## Results for crystals that contain ruthenium: transverse speed of sound and Young's modulus

Here we turn to 11 crystals that contain ruthenium. Their transverse speed of sound and Young's modulus, as listed in the table, come from calculations with PET-OMat-S performed in UPET 0.3.1.

```
crystal       structure  transverse speed of sound (km/s)  Young's modulus (GPa)
Hf2RuWN4           Pmmm                             2.909                 295.97
Al2Ru            I4/mmm                             4.192                 265.85
Sc2Fe3Ru3C2       P-4m2                             3.573                 248.19
CoNiPdRu           Pmmm                             2.867                 225.12
HfPtRuSi2         I-4m2                             2.727                 220.09
TiTaRu2         Heusler                             2.510                 199.51
TaCu2Ru          P4/mmm                             2.367                 184.61
AlCoRu             Cmcm                             2.756                 163.13
Ta2Al3Ru3          Pmmm                             2.336                 152.20
Na2CoRuO4          C2/m                             2.873                 109.01
Ni2PtRu2Si10        R3m                             2.324                  90.35
```

The transverse speed of sound ranges from 2.324 km/s for Ni2PtRu2Si10 to 4.192 km/s for Al2Ru. A higher transverse speed of sound generally goes along with a higher Young's modulus in this table. The tendency is not without exceptions. Thus Na2CoRuO4 has a higher transverse speed of sound than TiTaRu2 (2.873 km/s against 2.510 km/s), yet its Young's modulus is lower: 109.01 GPa compared with 199.51 GPa. Taken together, the 3 crystals that contain tantalum reach a mean transverse speed of sound of 2.404 km/s. For the remaining crystals the mean is 3.028 km/s. Consider Hf2RuWN4 and Na2CoRuO4. Their transverse speed of sound is practically the same, 2.909 km/s against 2.873 km/s, but their Young's modulus is not, at 295.97 GPa against 109.01 GPa.